The electron affinity and band gap shown in the table for 15 films that contain phosphorus are not measured but computed, using PBEsol as implemented in VASP.

```json
[
  {"crystal": "ScAl2P3(11-20)", "crystal structure": "P-6m2", "film": "3.6 Å", "electron affinity (eV)": 4.636, "band gap (eV)": 0.5},
  {"crystal": "In2PN(110)", "crystal structure": "Pmc2_1", "film": "6.6 Å", "electron affinity (eV)": 4.316, "band gap (eV)": 1.0},
  {"crystal": "MgSiP2(010)", "crystal structure": "Pna2_1", "film": "8.1 Å", "electron affinity (eV)": 4.070, "band gap (eV)": 1.5},
  {"crystal": "BP(110)", "crystal structure": "zinc blende", "film": "6.4 Å", "electron affinity (eV)": 5.220, "band gap (eV)": 0.5},
  {"crystal": "AlInAsP(010)", "crystal structure": "Pm", "film": "10.2 Å", "electron affinity (eV)": 4.448, "band gap (eV)": 0.8},
  {"crystal": "Al3In2As2P3(11-20)", "crystal structure": "R3m", "film": "8.1 Å", "electron affinity (eV)": 4.198, "band gap (eV)": 1.2},
  {"crystal": "GaIn2P3(010)", "crystal structure": "Imm2", "film": "18.2 Å", "electron affinity (eV)": 4.053, "band gap (eV)": 1.0},
  {"crystal": "In2AsP(110)", "crystal structure": "I-42d", "film": "8.4 Å", "electron affinity (eV)": 4.026, "band gap (eV)": 1.1},
  {"crystal": "ZnP2(001)", "crystal structure": "P4_32_12", "film": "4.6 Å", "electron affinity (eV)": 3.556, "band gap (eV)": 1.5},
  {"crystal": "AlGa2P2N(11-20)", "crystal structure": "P3m1", "film": "7.3 Å", "electron affinity (eV)": 4.189, "band gap (eV)": 1.4},
  {"crystal": "AlIn4As2P3(010)", "crystal structure": "Cm", "film": "4.2 Å", "electron affinity (eV)": 3.704, "band gap (eV)": 1.7},
  {"crystal": "Al2GaAs2P(100)", "crystal structure": "Imm2", "film": "4.0 Å", "electron affinity (eV)": 3.745, "band gap (eV)": 1.8},
  {"crystal": "BaCdPF(100)", "crystal structure": "P4/nmm", "film": "8.6 Å", "electron affinity (eV)": 2.541, "band gap (eV)": 1.2},
  {"crystal": "In2B2P3N(11-20)", "crystal structure": "–", "film": "7 Å, N at the surface", "electron affinity (eV)": 4.122, "band gap (eV)": 0.5},
  {"crystal": "In2TlP3(11-20)", "crystal structure": "P3m1", "film": "8.4 Å", "electron affinity (eV)": 4.180, "band gap (eV)": 1.0}
]
```

A general trend links the two properties, in that a larger band gap usually comes with a smaller electron affinity. In2PN(110) and In2B2P3N(11-20) run against this tendency. In2PN(110) has the larger band gap (1.0 eV against 0.5 eV), while its electron affinity of 4.316 eV is larger than the 4.122 eV of In2B2P3N(11-20). Of all the crystals in the table, BP(110) has the largest electron affinity, at 5.220 eV, whereas BaCdPF(100) has the smallest electron affinity, at 2.541 eV.